### Calculated density and volume per atom of crystals that contain silicon

For 11 crystals that contain silicon, the density and volume per atom were computed with SevenNet-0 using SevenNet 0.13.0, and the results are collected in the following table. No calculation is involved in the mean atomic mass, which is determined by the formula.

| crystal | structure | density (g/cm³) | mean atomic mass (u) | volume per atom (Å³) |
|---|---|---|---|---|
| Li2BeSiO4 | C222_1 | 2.56 | 14.4 | 9.34 |
| Si2GeO6 | C2 | 3.03 | 25.0 | 13.70 |
| ZrSiGe2O8 | P3 | 2.69 | 32.7 | 20.19 |
| ZrTiSi2 | P2_1/m | 4.93 | 48.8 | 16.43 |
| ZrSi4Ge5 | Imm2 | 4.08 | 56.7 | 23.06 |
| Si3Sn2 | Cm | 4.13 | 64.3 | 25.87 |
| WMoSi4 | C2/m | 7.94 | 65.4 | 13.68 |
| MgSiSb2 | I-42d | 3.95 | 74.0 | 31.13 |
| TaSi2 | P6_222 | 8.94 | 79.0 | 14.68 |
| PtSi | zinc blende | 9.13 | 111.6 | 20.30 |
| Ir4Si3Ge | Pmc2_1 | 12.87 | 115.7 | 14.93 |

The densities range from 2.56 g/cm³ for Li2BeSiO4 to 12.87 g/cm³ for Ir4Si3Ge. In general, the density is higher where the mean atomic mass is higher. A counterexample is MgSiSb2, whose mean atomic mass (74.0 u) is higher than that of ZrTiSi2 (48.8 u) but whose density (3.95 g/cm³) is lower than the value for ZrTiSi2 (4.93 g/cm³). Because the atoms of MgSiSb2 occupy more room (31.13 Å³ per atom against 16.43 Å³ for ZrTiSi2), MgSiSb2 is the less dense crystal, its heavier atoms notwithstanding. Separating the 3 crystals that contain oxygen from the others gives mean densities of 2.76 g/cm³ and 7.00 g/cm³, respectively.